The density of states near the Fermi level and net spin moment per atom of films that contain iridium

The following table gives the density of states near the Fermi level and net spin moment per atom of 7 films that contain iridium. Every value in it was calculated with PBE in VASP.

| crystal | crystal structure | film | DOS within 0.2 eV of the Fermi level (states/eV per atom) | net moment per atom (μB) |
|---|---|---|---|---|
| Co3Ir2(001) | Immm | 6.5 Å | 1.619 | 1.293 |
| Co4Ir(100) | C2/m | 3.6 Å | 1.561 | 1.470 |
| Co2Ir(001) | C2/c | 6.3 Å | 1.403 | 1.264 |
| Co3Ni2PtIr2(100) | – | 10 Å, Pt at the surface | 1.379 | 0.993 |
| Co3Ir(0001) | P6_3/mmc | 8.2 Å | 1.337 | 1.437 |
| CoNiCuIr(110) | Pmm2 | 4.2 Å | 1.261 | 0.728 |
| Co3Ir2Si5(110) | – | 10 Å, Ir at the surface | 0.460 | 0.177 |

If I compare two crystals from the table, the one with the higher density of states near the Fermi level more often than not has the larger net spin moment per atom. I would point to Co2Ir(001) and Co3Ir(0001) as a case that goes against this. Although Co2Ir(001) has the higher density of states near the Fermi level (1.403 states/eV per atom, compared with 1.337 states/eV per atom), its net spin moment per atom (1.264 μB) is smaller than that of Co3Ir(0001) (1.437 μB). I find the largest net spin moment per atom for Co4Ir(100), at 1.470 μB, and the smallest for Co3Ir2Si5(110), at 0.177 μB.